**Results for point defects in crystals that contain niobium: calculated defect formation energy, density of states near the Fermi level and outward shift of the neighbours**

For each of 11 point defects in crystals that contain niobium, the defect formation energy, density of states near the Fermi level and outward shift of the neighbours given in the table were obtained from PBE calculations carried out with VASP.

| crystal | crystal structure | defect | defect formation energy (eV) | DOS within 0.4 eV of the Fermi level (states/eV per atom) | mean outward shift of neighbours (Å) |
|---|---|---|---|---|---|
| NbAlCo2 | P4/mmm | Al-on-Nb antisite, cell of 32 atoms | −0.3 | 0.780 | −0.03 |
| NbVC2 | R-3m | C vacancy, cell of 27 atoms | −0.3 | 0.478 | 0.13 |
| HfTa2NbC4 | Cmmm | Ta-on-Nb antisite, cell of 32 atoms | −0.1 | 0.304 | −0.01 |
| Ta2NbC3 | P-3m1 | C vacancy (next to 6 Ta), cell of 23 atoms | 0.6 | 0.366 | 0.03 |
| TiTa2NbAl12 | Pmmm | Nb-on-Al antisite (site 5 of 6), cell of 32 atoms | 0.9 | 0.312 | 0.02 |
| Ta3NbSi4C8 | P3m1 | C vacancy (site 1 of 8), cell of 47 atoms | 1.1 | 0.280 | −0.16 |
| TiNbAl6 | C2/m | Al vacancy (next to 8 Al, 1 Nb and 3 Ti), cell of 23 atoms | 2.6 | 0.498 | −0.04 |
| TaNbN2 | P-3m1 | N vacancy (next to 6 Nb), +1.2% biaxial strain in the (0001) plane, cell of 31 atoms | 2.7 | 0.348 | −0.01 |
| NbWMoSi6 | Imm2 | Si vacancy (next to 2 Mo, 2 Nb, 5 Si and 1 W), cell of 26 atoms | 3.0 | 0.396 | 0.00 |
| Hf3Ti2NbN6 | Amm2 | Hf vacancy (site 1 of 3), cell of 23 atoms | 4.0 | 0.334 | 0.08 |
| NbC | rock salt | Nb vacancy, cell of 31 atoms | 4.7 | 0.352 | 0.02 |

The C vacancy in NbVC2 shows the largest outward shift of the neighbours in the set, 0.13 Å, while the smallest outward shift of the neighbours, −0.16 Å, is found for the C vacancy in Ta3NbSi4C8. The data do not indicate a systematic dependence of the outward shift of the neighbours on the density of states near the Fermi level.

The defects are neutral, and their energies refer to atoms exchanged with the pure elements.